Results for sheets that contain gallium: mean nearest-neighbour distance, electron affinity and energy above the bulk

This table gives the mean nearest-neighbour distance, electron affinity and energy above the bulk for 7 sheets that contain gallium. The values come from calculations with r2SCAN+D3(BJ), done in VASP.

```
crystal	form	mean nearest-neighbour distance (Å)	electron affinity (eV)	energy above the bulk (J/m²)
Ga2SeS	single layer	2.3933	3.507	0.26
GaSe	3 layers	2.4452	3.721	0.27
Ga2NiS4	2 layers	2.2580	3.731	0.29
Ga2TeSe	2 layers	2.4967	4.112	0.27
GaIn5Se4S2	single layer	2.5508	4.313	0.25
Ga2In4TeSe5	2 layers	2.5825	4.365	0.26
GaInS3	2 layers	2.3282	4.543	0.29
```

Crystals with a larger mean nearest-neighbour distance mostly have a lower energy above the bulk. There are exceptions. The tendency fails for Ga2TeSe and Ga2SeS. Of the two, Ga2TeSe has the larger mean nearest-neighbour distance, with 2.4967 Å against 2.3933 Å. But the energy above the bulk of Ga2TeSe is higher: 0.27 J/m² against 0.26 J/m².